**Table of mean nearest-neighbour distance and density for crystals that contain germanium**

What follows is a table of mean nearest-neighbour distance and density for 19 crystals that contain germanium, computed with VASP at the PBEsol level.

```
crystal      structure  mean nearest-neighbour distance (Å)  density (g/cm³)
Ti2GeO6           C222                                 1.77              2.6
MgGeCS            Pmm2                                 2.10              3.5
Si8GeSn3          P31m                                 2.42              3.8
SiGe3            P-4m2                                 2.42              4.6
ZrHfGe2Se8        C222                                 2.55              5.3
Ge2Sn            P-3m1                                 2.51              5.5
GeSn               R3m                                 2.60              5.5
ZnCu2GeSe4         I-4                                 2.39              5.6
BaGe4           I4/mmm                                 2.83              6.0
Zn2GePbAs4          C2                                 2.48              6.0
AlCoGe            Imma                                 2.40              6.1
GeSn2C           P-4m2                                 2.35              6.2
SiGe4SnN8         C2/m                                 1.93              6.4
Ge4PbTe2Se3       I4mm                                 2.69              6.5
GeSnO4            Pnc2                                 1.90              6.7
V6CdGe            Pm-3                                 2.37              7.4
ScAuGe          P4/nmm                                 2.75              8.2
Ti2TaNi3Ge3       Amm2                                 2.45              9.1
Pt8Si7Ge            Pm                                 2.43             12.6
```

The mean nearest-neighbour distance ranges from 1.77 Å for Ti2GeO6 up to 2.83 Å for BaGe4. There is no evident connection between the mean nearest-neighbour distance and the density of the crystals listed here.